Table of distance to the site's neighbours and substitution energy for bismuth-doped crystals that contain tin

The table below lists the distance to the site's neighbours and substitution energy of 12 bismuth-doped crystals that contain tin, all calculated with PET-OMat-S in UPET.

| crystal | crystal structure | defect | mean distance to neighbours (Å) | substitution energy (eV) |
|---|---|---|---|---|
| MgZnSn2O6 | R3 | Bi-doped, cell of 40 atoms | 2.25 | 2.64 |
| GeSnO4 | Pmn2_1 | Bi-doped, cell of 24 atoms | 2.20 | 2.53 |
| SrSnB2O6 | R-3 | Bi-doped, cell of 40 atoms | 2.28 | 2.38 |
| Si2SnO6 | C2 | Bi-doped, cell of 36 atoms | 2.15 | 2.32 |
| Cu2ZnSnS4 | I-4 | Bi-doped, cell of 32 atoms | 2.71 | 2.25 |
| Si8GeSn | R3m | Bi-doped, cell of 40 atoms | 2.66 | 1.04 |
| SiSn3S8 | – | Bi-doped, sheet, cell of 24 atoms | 2.78 | 0.98 |
| Si3Ge4Sn | P3m1 | Bi-doped, cell of 32 atoms | 2.71 | 0.80 |
| Ge3Sn | R3m | Bi-doped, cell of 28 atoms | 2.86 | 0.71 |
| SiGe2Sn | P3m1 | Bi-doped, cell of 32 atoms | 2.75 | 0.69 |
| NiCu2SnSe4 | I-4 | Bi-doped, cell of 32 atoms | 2.79 | 0.66 |
| La3SnO3 | C2/m | Bi-doped, cell of 28 atoms | 3.87 | -0.54 |

Of the crystals in the table, Bi-doped La3SnO3 has the largest distance to the site's neighbours, at 3.87 Å, and Bi-doped Si2SnO6 has the smallest distance to the site's neighbours, at 2.15 Å. As a rule of thumb for this table, the distance to the site's neighbours is smaller in crystals whose substitution energy is higher. Bi-doped MgZnSn2O6 and Bi-doped Si2SnO6 go against this. Although Bi-doped MgZnSn2O6 has the higher substitution energy of the two, 2.64 eV against 2.32 eV, its distance to the site's neighbours is larger, 2.25 Å against 2.15 Å. Throughout, the defects carry no charge, and the atoms added or removed are exchanged with the pure elements.